# Crystals that contain copper and their calculated Fermi velocity and density of states near the Fermi level

For 10 crystals that contain copper, the table gives the Fermi velocity and density of states near the Fermi level. These are calculated values, obtained with r2SCAN+rVV10 in VASP. The crystal structures used here had been relaxed beforehand with PBE+D3(BJ). We include the mean atomic mass for reference. It comes from the chemical formula, not from the calculations.

```
crystal	mean Fermi velocity (×10⁵ m/s)	mean atomic mass (u)	DOS within 0.2 eV of the Fermi level (states/eV per atom)
CuSe (wurtzite)	5.0	71.26	0.7
AlCuBrN (R3m)	3.3	46.11	0.4
CuSe (rock salt)	8.5	71.26	0.5
InCuO2 (P4mm)	5.8	52.59	0.3
CuScO2 (P4/mmm)	5.3	35.12	0.3
CuSe (Pmmn)	5.3	71.26	0.5
ScCuAsCl (R3m)	2.6	54.72	0.9
GaCuO2 (P4mm)	5.3	41.32	0.3
CuSbSe2 (P4mm)	9.5	85.81	0.2
CuSe (P4/nmm)	4.5	71.26	0.7
```

Of all the crystals in the table, CuSbSe2 has the highest Fermi velocity, 9.5 ×10⁵ m/s, and ScCuAsCl the lowest, 2.6 ×10⁵ m/s. The density of states near the Fermi level and the Fermi velocity tend to move in opposite directions: crystals with a higher density of states near the Fermi level usually have a lower Fermi velocity.

CuSe (rock salt) and CuScO2 go against the tendency. Although the density of states near the Fermi level of CuSe (rock salt) is higher (0.5 states/eV per atom versus 0.3 states/eV per atom), its Fermi velocity is higher than that of CuScO2 (8.5 ×10⁵ m/s versus 5.3 ×10⁵ m/s). Likewise, CuSe (wurtzite) has a higher density of states near the Fermi level than AlCuBrN (0.7 states/eV per atom and 0.4 states/eV per atom), while its Fermi velocity is higher: 5.0 ×10⁵ m/s for CuSe (wurtzite) and 3.3 ×10⁵ m/s for AlCuBrN. If we take the 5 crystals that contain selenium, their Fermi velocity averages 6.6 ×10⁵ m/s. For the rest of the table the average is 4.5 ×10⁵ m/s.